### Calculated maximum atomic spin moments of crystals of three elements

Table 1 lists the maximum atomic spin moments of 10 crystals of three elements, calculated at the LDA level with SIESTA. Prior to these calculations, all structures were relaxed with PBE+D3(BJ). The column of mean atomic masses follows from the composition alone and required no calculation.

```
crystal	structure	mean atomic mass (u)	max. spin moment of an atom (μB)
VBrCl	Cm	55.43	2.513
Li2ReCl6	R-3	45.87	2.194
Cr2S3O3	Cmm2	31.02	2.033
VBrO	Pmmn	48.95	1.921
VPtTe4	P2/m	126.07	1.585
CrCo3O8	R-3m	29.73	1.215
Hf3V2S10	P-3m1	63.86	1.086
VReS4	P-3m1	60.90	0.181
LiV2O5	Pmmn	23.60	0.001
Cd3Cu5O8	Imm2	48.93	0.001
```

The mean atomic mass hardly distinguishes VBrO (48.95 u) from Cd3Cu5O8 (48.93 u), but the maximum atomic spin moment does, at 1.921 μB and 0.001 μB. For these crystals, knowing the mean atomic mass gives little indication of the maximum atomic spin moment.